The table below collects the density of states near the Fermi level and substitution energy of 10 gallium-doped crystals, all of them calculated with PBE in the unnamed code.

| crystal | crystal structure | defect | DOS within 0.4 eV of the Fermi level (states/eV per atom) | substitution energy (eV) |
|---|---|---|---|---|
| Mo3B2 | P4/mbm | Ga-doped, cell of 30 atoms | 0.6 | 2.1 |
| In2Ni3S2 | R-3m | Ga-doped, cell of 28 atoms | 0.5 | 0.2 |
| TaW3Si8 | I4/mmm | Ga-doped, cell of 24 atoms | 0.3 | 0.7 |
| FeNi3 | I4/mmm | Ga-doped, cell of 32 atoms | 1.0 | -0.6 |
| Ge | R-3 | Ga-doped, cell of 32 atoms | 0.2 | 0.1 |
| TiPt3Si4 | Pm | Ga-doped, cell of 32 atoms | 0.5 | 0.0 |
| V2Si3C5 | P3m1 | Ga-doped, cell of 40 atoms | 0.4 | 1.6 |
| PtSb2 | Pa-3 | Ga-doped, cell of 48 atoms | 0.3 | 0.5 |
| ZrSi2 | Cmcm | Ga-doped, +1.2% biaxial strain in the (001) plane, cell of 30 atoms | 0.2 | 0.0 |
| CoSi2 | fluorite | Ga-doped, cell of 24 atoms | 0.4 | 0.7 |

No clear connection between the substitution energy and the density of states near the Fermi level can be made out in this table.

Only neutral defects are treated, and each energy is for atoms exchanged with the pure elements.